## Crystals that contain scandium: mean nearest-neighbour distance, formation energy and density

For 7 crystals that contain scandium, I calculated the mean nearest-neighbour distance, formation energy and density with MACE-MPA-0 in MACE 0.3.16. The results are in the table below. The column for mean atomic mass requires no calculation, since it follows from the formula.

```
crystal      structure  mean nearest-neighbour distance (Å)  formation energy (eV/atom)  density (g/cm³)  mean atomic mass (u)
Sc3Zr3FeTe2       Amm2                                 2.83                     -0.5869              6.2                 79.95
ScBiO3            P4mm                                 2.07                     -2.4397              6.6                 60.39
Ba2ScNbO6         Amm2                                 2.16                     -3.1729              5.7                 50.85
Sc3Ga2N5          C2/m                                 2.18                     -1.1583              5.3                 34.43
Sc2O3             Pbcn                                 2.08                     -3.6365              4.0                 27.58
YSc3Si6N8O6         Cm                                 1.76                     -2.0800              3.6                 25.01
ScBSO2              Cc                                 1.62                     -2.4348              3.1                 23.96
```

The largest mean nearest-neighbour distance belongs to Sc3Zr3FeTe2 (2.83 Å), and the smallest mean nearest-neighbour distance to ScBSO2 (1.62 Å). Crystals with a higher mean atomic mass tend, on the whole, to have a larger mean nearest-neighbour distance as well. For ScBiO3 and Sc3Ga2N5 the tendency is reversed. The mean atomic mass is 60.39 u for ScBiO3 and 34.43 u for Sc3Ga2N5, while the mean nearest-neighbour distance is 2.07 Å and 2.18 Å, so that the mean nearest-neighbour distance of ScBiO3 is smaller despite its higher mean atomic mass.